Gap between filled and empty levels and maximum atomic spin moment of point defects in crystals that contain nitrogen

In this example, 8 point defects in crystals that contain nitrogen are compared. Their gap between filled and empty levels and maximum atomic spin moment were calculated with BLYP, using SIESTA. The structures were not relaxed in these calculations. They had already been relaxed with r2SCAN.

```
crystal   crystal structure                                      defect  gap between filled and empty levels (eV)  max. spin moment of an atom (μB)
AlBN2                Pmc2_1                  Si-doped, cell of 64 atoms                                      0.76                             0.258
TaNO                 P2_1/c                   P-doped, cell of 24 atoms                                      0.30                             0.467
Al5InN6                  Cm  Al vacancy (site 1 of 5), cell of 35 atoms                                      0.18                             0.554
MgGeN2               Pna2_1                   B-doped, cell of 32 atoms                                      0.03                             0.360
Ge3N4                  P31c  Ge vacancy (site 1 of 2), cell of 27 atoms                                      0.00                             1.030
ZnGeN2               Pna2_1                  Au-doped, cell of 32 atoms                                      0.00                             0.335
SiGeN2O                  Cc                                    16.7% Ga                                      0.00                             0.164
Hf3Si3N8                 C2   N vacancy (site 3 of 4), cell of 27 atoms                                      0.00                             0.353
```

The gap between filled and empty levels does not follow the maximum atomic spin moment in any clear way for the crystals listed here. When the mean gap between filled and empty levels is taken separately, 0.01 eV is obtained for the 4 crystals that contain germanium and 0.31 eV for the others.